On the mean nearest-neighbour distance, elastic constant C11 and shear modulus of crystals of space group R3m

We calculated the mean nearest-neighbour distance, elastic constant C11 and shear modulus of 14 crystals of space group R3m with PBE+D3(BJ), running VASP, and the values are set out in the table below.

| crystal | mean nearest-neighbour distance (Å) | C11 (GPa) | shear modulus (GPa) |
|---|---|---|---|
| ZnSiN2 | 1.7795 | 327 | 92 |
| MgSiN2 | 1.7824 | 312 | 83 |
| InBPN | 1.8120 | 245 | 76 |
| MoS2 | 2.3987 | 234 | 46 |
| WTeS | 2.5226 | 195 | 43 |
| ScAsTe2Se | 2.7774 | 99 | 34 |
| Sb2Te2Se | 2.9528 | 85 | 26 |
| BiSbSe3 | 2.8647 | 90 | 25 |
| Sc2TeSe2 | 2.7274 | 95 | 25 |
| Bi2Te2Se | 3.0232 | 79 | 24 |
| Ga2SeS | 2.4088 | 103 | 22 |
| NiICl | 2.5345 | 80 | 15 |
| HfTeS | 2.6464 | 76 | 12 |
| In2PBr | 2.7132 | 52 | 9 |

Crystals with a larger mean nearest-neighbour distance tended to have a lower elastic constant C11. One exception was ScAsTe2Se: its mean nearest-neighbour distance was larger than that of NiICl (2.7774 Å against 2.5345 Å), yet its elastic constant C11, 99 GPa, was higher than the 80 GPa of NiICl.

The largest mean nearest-neighbour distance in the table was that of Bi2Te2Se, 3.0232 Å, and the smallest was that of ZnSiN2, 1.7795 Å. The crystals WTeS and NiICl had nearly the same mean nearest-neighbour distance, 2.5226 Å and 2.5345 Å, but clearly different values of the elastic constant C11: 195 GPa and 80 GPa.